Here you will find 9 crystals of the Cu3Au type together with their lattice parameter a and bulk modulus. Every value comes from an LDA calculation run in CP2K 2026.2.

| crystal | a (Å) | bulk modulus (GPa) |
|---|---|---|
| La3Sn | 4.95 | 51 |
| CaCd3 | 4.50 | 53 |
| YPb3 | 4.73 | 62 |
| La3Mg | 5.03 | 35 |
| La3Pb | 4.98 | 48 |
| YGa3 | 4.17 | 81 |
| YAl3 | 4.18 | 84 |
| TiZn3 | 3.81 | 128 |
| CaTl3 | 4.71 | 43 |

The bulk modulus spans from 35 GPa for La3Mg up to 128 GPa for TiZn3. As a rule of thumb for this set, the larger the lattice parameter a, the lower the bulk modulus, with some exceptions.

An example that goes the other way: the lattice parameter a of La3Sn (4.95 Å) is larger than that of CaTl3 (4.71 Å), and still La3Sn has a higher bulk modulus, 51 GPa compared with 43 GPa. Of the crystals in the table, 3 contain lanthanum. Their mean bulk modulus is 45 GPa, while the rest average 75 GPa.